The table below lists the volume per atom and density of 7 crystals that contain nitrogen, calculated with r2SCAN in the unnamed code. The column for the mean atomic mass requires no calculation, as it is given by the formula of each crystal.

<table>
<tr><th>crystal</th><th>structure</th><th>volume per atom (Å³)</th><th>density (g/cm³)</th><th>mean atomic mass (u)</th></tr>
<tr><td>Ta4N5</td><td>I4/m</td><td>11.2</td><td>13.1</td><td>88.20</td></tr>
<tr><td>CrN</td><td>CsCl type</td><td>7.9</td><td>6.9</td><td>33.00</td></tr>
<tr><td>Ga4Sb3N</td><td>P3m1</td><td>24.4</td><td>5.6</td><td>82.27</td></tr>
<tr><td>Si3N4</td><td>P31c</td><td>10.4</td><td>3.2</td><td>20.04</td></tr>
<tr><td>GaAl3N4</td><td>Pm</td><td>10.7</td><td>4.0</td><td>25.84</td></tr>
<tr><td>Ga4SbN3</td><td>Pmm2</td><td>14.6</td><td>6.3</td><td>55.33</td></tr>
<tr><td>BN</td><td>R-3m</td><td>9.4</td><td>2.2</td><td>12.41</td></tr>
</table>

- In most cases, a crystal with a higher mean atomic mass also has a larger volume per atom, though this should be read as a tendency rather than a strict rule.
- CrN is one case that doesn't fit. Its mean atomic mass of 33.00 u is higher than the 20.04 u of Si3N4. Its volume per atom of 7.9 Å³ is smaller than the 10.4 Å³ of Si3N4.
- For the 3 crystals that contain gallium, the mean volume per atom is 16.6 Å³, and for all the others it is 9.7 Å³.
- The volume per atom ranges from 7.9 Å³ for CrN up to 24.4 Å³ for Ga4Sb3N.